Table of substitution energy and maximum gap near the Fermi level for potassium-doped crystals

Listed here are the substitution energy and maximum gap near the Fermi level of 10 potassium-doped crystals. Each value was computed with PBEsol in the unnamed code.

| crystal | crystal structure | defect | substitution energy (eV) | max. gap near the Fermi level (eV) |
|---|---|---|---|---|
| Ba2CaWO6 | I4/m | K-doped, cell of 30 atoms | 4.43 | 2.96 |
| Ba4Ti2PtO10 | Cmce | K-doped, cell of 34 atoms | 3.62 | 2.09 |
| LaAlO3 | R-3c | K-doped, cell of 40 atoms | 8.11 | 3.92 |
| TiO2 | I4_1/amd | K-doped, cell of 30 atoms | 11.55 | 1.81 |
| Cs3RbF4 | Pm-3m | K-doped, cell of 32 atoms | 0.07 | 5.25 |
| Ca5P8 | C2/m | K-doped, cell of 26 atoms | 2.76 | 0.99 |
| SrSc2O4 | Cmcm | K-doped, cell of 42 atoms | 4.55 | 2.82 |
| BaSrTi2O6 | Cm | K-doped, cell of 40 atoms | 4.30 | 2.07 |
| Ba3AlAs3 | Cmce | K-doped, cell of 28 atoms | 1.91 | 0.74 |
| LiO | P6_3/mmc | K-doped, cell of 32 atoms | 3.74 | 1.99 |

In this table, the substitution energy does not clearly track the maximum gap near the Fermi level. K-doped TiO2 has the highest substitution energy in the table, 11.55 eV. K-doped Cs3RbF4 has the lowest substitution energy, 0.07 eV.

The defects carry no charge. Atoms are exchanged with the pure elements in the energies given.